For a first look at crystals of space group Ibam that contain phosphorus, the table shows the net spin moment per atom, lattice parameter b and lattice parameter c of 7 of them, as calculated with PBE+U in VASP. One column is different from the rest: the mean atomic mass follows from the formula and is not a calculated result.

```
crystal	mean atomic mass (u)	net moment per atom (μB)	b (Å)	c (Å)
NaEu2AlP2	69.31	0.00	13.05	6.17
Eu2Cu2RuP4	72.89	0.00	11.86	5.83
Gd2V2Cr2P5	61.39	0.96	16.28	5.42
Eu2Pd3P5	77.80	1.40	11.66	6.32
Eu2Cu3As2P2	78.48	1.54	12.02	5.92
KEu2GaP2	79.11	2.33	16.59	6.14
Eu2SnP2	96.92	2.83	11.82	6.26
```

There is a tendency here: a higher mean atomic mass usually goes along with a larger net spin moment per atom. The trend is not followed by Eu2Cu2RuP4 and Gd2V2Cr2P5. The mean atomic mass of Eu2Cu2RuP4 is higher (72.89 u, against 61.39 u for Gd2V2Cr2P5), while the net spin moment per atom of Eu2Cu2RuP4, at 0.00 μB, is smaller than the 0.96 μB of Gd2V2Cr2P5.